Below are 10 lutetium-doped crystals with their change in volume per atom and maximum gap near the Fermi level, each calculated with r2SCAN+rVV10 using the unnamed plane-wave code.

```
crystal   crystal structure                      defect  change in volume (%)  max. gap near the Fermi level (eV)
PbTiO3                 P4mm  Lu-doped, cell of 40 atoms                  3.32                               2.234
InSe                    R3m  Lu-doped, cell of 28 atoms                  1.25                               0.948
SrSc2O4                Cmcm  Lu-doped, cell of 42 atoms                  1.00                               3.229
ZrSiO4             I4_1/amd  Lu-doped, cell of 48 atoms                  0.98                               5.204
ScInTe3              Cmc2_1  Lu-doped, cell of 30 atoms                  0.91                               0.756
GeSb2Te4                R3m  Lu-doped, cell of 28 atoms                  0.39                               0.333
Y2O3                   C2/m  Lu-doped, cell of 30 atoms                 −0.59                               4.552
LaAlO3                 R-3c  Lu-doped, cell of 40 atoms                 −0.84                               4.608
SnS2                 P6_3mc  Lu-doped, cell of 24 atoms                 −1.34                               1.078
Ba3MoO6                C2/m  Lu-doped, cell of 40 atoms                 −2.98                               2.075
```

Knowing the maximum gap near the Fermi level of a crystal in this table says little about its change in volume per atom. Mean maximum gap near the Fermi level: 3.650 eV for the 6 crystals that contain oxygen, 0.779 eV for the rest.